I run PBEsol calculations in VASP for 7 crystals of space group P6_3/mmc that contain copper, and the table shows the resulting formation energy, density and volume per atom. Unlike the other columns, the mean atomic mass follows directly from the formula.

```
crystal	mean atomic mass (u)	formation energy (eV/atom)	density (g/cm³)	volume per atom (Å³)
Al3Cu	36	0.01	4.1	14.78
CuSe	71	-0.11	6.1	19.45
CuBr	72	-0.29	5.7	20.93
CuAg3	97	0.08	10.4	15.42
CuAg2Sn3	106	-0.03	8.4	21.03
LaCuSn	107	-0.61	7.4	24.06
LaCuPb	137	-0.42	9.1	24.80
```

Crystals with a larger volume per atom mostly have a higher mean atomic mass as well, though not without exception. Compare CuSe with CuAg3. The volume per atom is 19.45 Å³ for CuSe and 15.42 Å³ for CuAg3. The mean atomic mass is 71 u and 97 u. So CuSe has the larger volume per atom and yet the lower mean atomic mass. Al3Cu has the smallest volume per atom, 14.78 Å³, and LaCuPb the largest, 24.80 Å³.